This table gives calculated values of the band gaps for 17 crystals that contain sulfur. The calculations used PBE+D3 as implemented in CP2K 2026.2. The crystal structures had been relaxed with PBEsol before these calculations. The mean atomic mass follows from the formula alone and does not come from the calculations.

| crystal | structure | band gap (eV) | mean atomic mass (u) |
|---|---|---|---|
| Li2S | Pn-3m | 2.9 | 15 |
| Na2Li2SO | R3m | 2.3 | 18 |
| Na3PS4 | I-43m | 2.2 | 29 |
| Mg2ZnS3 | P-3m1 | 1.6 | 35 |
| MgZn3S4 | I-42m | 2.4 | 44 |
| Mg2Zn2CdS5 | R3m | 1.8 | 45 |
| SiSeS | I2_12_12_1 | 2.4 | 46 |
| Ca2Cd2SO3 | P4/mmm | 0.0 | 48 |
| Li2Ga2Se3S | Cm | 0.0 | 53 |
| Cu2S | Pn-3m | 1.3 | 53 |
| Zn2SeS | P3m1 | 1.5 | 60 |
| Ga2TeS2 | I4/mmm | 0.0 | 66 |
| Sn2SeS3 | Ima2 | 0.7 | 69 |
| ZnCd2TeS2 | Cm | 0.8 | 80 |
| Ag2S | Pn-3m | 1.6 | 83 |
| In2TeS2 | I4/mmm | 0.0 | 84 |
| Cd4TeSe2S | Pm | 0.5 | 96 |

On the whole, the crystals whose band gap is larger are those whose mean atomic mass is lower. One counterexample is Ag2S, whose band gap of 1.6 eV is larger than that of Ca2Cd2SO3 (0.0 eV), although its mean atomic mass, 83 u, is higher than the 48 u of Ca2Cd2SO3.

Band gaps calculated with PBE+D3 are usually smaller than measured ones.